Here are 8 elemental crystals with their Fermi velocity and density of states near the Fermi level. None of these numbers were measured. They come from revPBE calculations run in PySCF 2.15.1. These calculations start from structures that were already relaxed with PBEsol.

```
crystal      mean Fermi velocity (×10⁵ m/s)  DOS within 0.2 eV of the Fermi level (states/eV per atom)
Ag (hcp)                              13.38                                                      0.280
Ag (R-3m)                             13.16                                                      0.271
Cu (bcc)                              11.17                                                      0.299
Cu (hcp)                              10.32                                                      0.315
Li (hcp)                               8.35                                                      0.463
W (P6/mmm)                             3.77                                                      1.266
Hf (P6/mmm)                            3.65                                                      0.714
Ti (hcp)                               2.83                                                      1.040
```

At the top for Fermi velocity stands Ag (hcp), with 13.38 ×10⁵ m/s. At the bottom stands Ti, with 2.83 ×10⁵ m/s. Crystals with a higher density of states near the Fermi level mostly have a lower Fermi velocity. The rule is not strict, though. Ag (hcp) and Ag (R-3m) go against the trend. The density of states near the Fermi level is 0.280 states/eV per atom for Ag (hcp) and 0.271 states/eV per atom for Ag (R-3m). But the Fermi velocity is 13.38 ×10⁵ m/s for Ag (hcp) and 13.16 ×10⁵ m/s for Ag (R-3m), so it is higher for Ag (hcp).